**Density and transverse speed of sound of crystals that contain phosphorus**

The table lists 13 crystals that contain phosphorus with their density and transverse speed of sound. All values were calculated with SevenNet-l3i5 in SevenNet 0.13.0.

| crystal | density (g/cm³) | transverse speed of sound (km/s) |
|---|---|---|
| Ba3Na3Bi2P (P-6) | 4.9 | 1.7 |
| Al2GaIn5Sb5P3 (Pm) | 4.8 | 2.0 |
| PdP2 (C2/c) | 5.4 | 2.3 |
| Ga4SbAsP2 (Pmm2) | 4.7 | 2.5 |
| Ga4SbAsP2 (I-4) | 4.7 | 2.6 |
| TaWMo2As2P2 (Pmm2) | 10.1 | 2.6 |
| Sr3Si2P4 (C2/c) | 3.2 | 2.8 |
| TiInP2 (P4/mmm) | 5.0 | 2.8 |
| CuAgSi4P6 (Cm) | 3.5 | 3.0 |
| Li2NbPO6 (R3) | 3.9 | 3.1 |
| Al2AsP (R3m) | 3.0 | 3.5 |
| GaBP2 (P-4m2) | 3.9 | 3.8 |
| AlP (wurtzite) | 2.3 | 4.2 |

AlP has the highest transverse speed of sound in the table, 4.2 km/s. Ba3Na3Bi2P has the lowest, 1.7 km/s. As a rule, the density is lower where the transverse speed of sound is higher. The rule does not always hold. Compare TaWMo2As2P2 and Al2GaIn5Sb5P3: transverse speed of sound 2.6 km/s and 2.0 km/s, density 10.1 g/cm³ and 4.8 g/cm³. Here the crystal with the higher transverse speed of sound has the higher density, against the trend. Of the crystals here, 3 contain antimony. For them the mean transverse speed of sound is 2.4 km/s, against 3.0 km/s for the others.